Surface energy and work function of films with (010) faces that contain phosphorus

This entry records surface energy and work function for 11 films with (010) faces that contain phosphorus. None of the values are measured: each comes from a PBE calculation in VASP 6.6.1.

| crystal | crystal structure | film | surface energy (J/m²) | work function (eV) |
|---|---|---|---|---|
| WP2(010) | Cmc2_1 | 16.8 Å | 1.4 | 4.937 |
| MnNiP(010) | Pnma | 6.9 Å | 1.7 | 4.599 |
| TaNbP4(010) | Cm | 8.2 Å | 1.9 | 4.468 |
| Ru2AsP(010) | Pmc2_1 | 12.9 Å | 1.9 | 4.161 |
| HfMoP2(010) | Imm2 | 6.8 Å | 2.0 | 4.590 |
| MnCoP(010) | Pnma | 3.4 Å | 2.1 | 4.475 |
| TaNbAsP(010) | Imm2 | 6.8 Å | 2.4 | 4.660 |
| Ta2AsP(010) | Imm2 | 6.8 Å | 2.4 | 4.723 |
| Nb2AsP(010) | Cm | 8.5 Å | 2.4 | 4.453 |
| NbMnP(010) | Pnma | 5.4 Å | 2.4 | 4.285 |
| CoWP(010) | Pnma | 7.5 Å | 2.5 | 4.801 |

In this table there is no clear relation between surface energy and work function. For work function, the extremes are WP2(010) at 4.937 eV and Ru2AsP(010) at 4.161 eV, the former being the largest and the latter the smallest in the set.